This screening covers 18 point defects in crystals that contain vanadium. For each crystal, the distance to the site's neighbours and density of states near the Fermi level were computed at the PBEsol level using the unnamed code.

\begin{tabular}{lrrrr}
\hline
crystal & crystal structure & defect & mean distance to neighbours (Å) & DOS within 0.4 eV of the Fermi level (states/eV per atom) \\
\hline
TaV2 & cubic Laves & W-doped, cell of 24 atoms & 2.9359 & 1.25 \\
V3Sn & Pm-3n & 16.7\% Mo & 2.8585 & 1.18 \\
TaV2MoSi4 & Pmm2 & 25\% Zr & 2.8225 & 0.58 \\
Ti3VSi4 & Pmmm & Ta-doped, cell of 32 atoms & 2.7453 & 0.64 \\
V3Ni & Pm-3n & Mo-doped, cell of 32 atoms & 2.7041 & 1.33 \\
V3Si & Pm-3n & Fe-doped, cell of 32 atoms & 2.6789 & 1.13 \\
VRu & CsCl type & Nb-doped, cell of 32 atoms & 2.6683 & 1.55 \\
V3Pt & Pm-3n & Cu-doped, cell of 32 atoms & 2.6209 & 1.22 \\
VRh & P4/mmm & Co-doped, cell of 32 atoms & 2.5963 & 1.08 \\
ZrV2CN2 & P3m1 & 25\% S & 2.5817 & 0.61 \\
Ta2V3Mn & R-3m & Nb-doped, cell of 24 atoms & 2.5315 & 0.63 \\
VMoB4 & Pmmm & W-doped, cell of 24 atoms & 2.3644 & 0.46 \\
Hf5VC2N4 & Cm & Zr-doped, cell of 36 atoms & 2.2599 & 0.30 \\
VO2 & P4\_2/mnm & S-doped, cell of 24 atoms & 2.2265 & 0.54 \\
Ta2NbVN4 & P3m1 & 16.7\% W & 2.1481 & 0.26 \\
NbVIr2O8 & Pmmm & F-doped, cell of 24 atoms & 2.1318 & 0.43 \\
V3CrO8 & Cmmm & Sc-doped, cell of 24 atoms & 2.0659 & 0.34 \\
Ti3VAl2C2 & P3m1 & Mn-doped, cell of 32 atoms & 1.9963 & 0.48 \\
\hline
\end{tabular}

There is a tendency for distance to the site's neighbours and density of states near the Fermi level to move in the same direction. Crystals with a larger distance to the site's neighbours mostly show a higher density of states near the Fermi level. An example against the trend is TaV2MoSi4 with 25% Zr. Its distance to the site's neighbours of 2.8225 Å exceeds the 2.6209 Å of Cu-doped V3Pt. Its density of states near the Fermi level of 0.58 states/eV per atom is nonetheless lower than that of Cu-doped V3Pt, which is 1.22 states/eV per atom. Averaged over the 3 crystals that contain oxygen, the distance to the site's neighbours is 2.1414 Å. Averaged over the rest, it is 2.5675 Å. The distance to the site's neighbours of V3Sn with 16.7% Mo (2.8585 Å) is close to that of TaV2MoSi4 with 25% Zr (2.8225 Å). The density of states near the Fermi level, however, is 1.18 states/eV per atom for V3Sn with 16.7% Mo and 0.58 states/eV per atom for TaV2MoSi4 with 25% Zr. Of all crystals listed, W-doped TaV2 has the largest distance to the site's neighbours (2.9359 Å). Mn-doped Ti3VAl2C2 has the smallest distance to the site's neighbours (1.9963 Å).